# Table of distance to the site's neighbours and change in volume per atom for point defects in crystals that contain gallium

Below are calculated distance to the site's neighbours and change in volume per atom for 13 point defects in crystals that contain gallium. Method: MACE-MPA-0+D3(BJ), program: MACE 0.3.16.

```
crystal,crystal structure,defect,mean distance to neighbours (Å),change in volume (%)
GaN,wurtzite,12.5% Si,1.79,-2.933
GaInN2,R3m,"Ge-doped, cell of 28 atoms",1.92,-0.206
Al2GaN3,Cm,"Zn-doped, cell of 36 atoms",2.02,0.054
Al3Ga2InN6,P3m1,11.1% Mg,2.08,0.619
AlGaO3,Cm,8.33% P,2.13,9.018
ScAl2GaO6,P-3m1,4.17% Cl,2.30,3.476
GaIn3Se3S,P3m1,8.33% Cd,2.63,-0.140
Zn2GaCuS4,I-42m,12.5% Br,2.65,2.956
AlGa3In2SbAs5,Cm,"Cd-doped, cell of 36 atoms",2.67,-0.310
GaAgTe2,I-42d,"Zn-doped, cell of 32 atoms",2.68,-0.631
Ga4Se3S,P3m1,12.5% Hg,2.70,1.556
AlGaIn2Te4,P3m1,"Ge-doped, cell of 32 atoms",2.74,0.065
GaIn3Se4,P3m1,"Te-doped, cell of 32 atoms",2.80,1.042
```

There is no clear trend linking distance to the site's neighbours to change in volume per atom among these crystals.